Aluminium-doped crystals: calculated distance to the site's neighbours, change in volume per atom and substitution energy

The table below lists the distance to the site's neighbours, change in volume per atom and substitution energy of 10 aluminium-doped crystals, all calculated with LDA in VASP 6.6.1.

| crystal | crystal structure | defect | mean distance to neighbours (Å) | change in volume (%) | substitution energy (eV) |
|---|---|---|---|---|---|
| ZrHfS4 | P-3m1 | Al-doped, cell of 24 atoms | 2.426 | -2.463 | 3.02 |
| SiO2 | I-42d | Al-doped, +1% biaxial strain in the (001) plane, cell of 24 atoms | 1.722 | 3.248 | 2.70 |
| MgSnSeS | R3m | Al-doped, cell of 28 atoms | 2.557 | -0.759 | 1.50 |
| HfNiSn | half-Heusler | Al-doped, cell of 24 atoms | 2.544 | -0.719 | 0.94 |
| SiGe | I-4m2 | Al-doped, cell of 30 atoms | 2.438 | 0.775 | 0.57 |
| Si3Ge5 | P3m1 | Al-doped, cell of 32 atoms | 2.418 | 0.250 | 0.39 |
| Zr3Si5C8 | P-4 | Al-doped, cell of 32 atoms | 2.060 | -4.936 | 0.09 |
| ZnBe4Pd | F-43m | Al-doped, cell of 24 atoms | 2.548 | 0.383 | -0.55 |
| Ge3N4 | Fd-3m | Al-doped, cell of 28 atoms | 1.897 | 0.317 | -0.92 |
| Ge3Sn3N8 | Pm | Al-doped, cell of 28 atoms | 1.848 | -2.009 | -2.20 |

Within this set, the change in volume per atom of a crystal gives little indication of its distance to the site's neighbours. The two ends of the range in change in volume per atom are marked by Al-doped SiO2, with 3.248 %, and by Al-doped Zr3Si5C8, with -4.936 %. The defects are neutral, and their energies refer to atoms exchanged with the pure elements.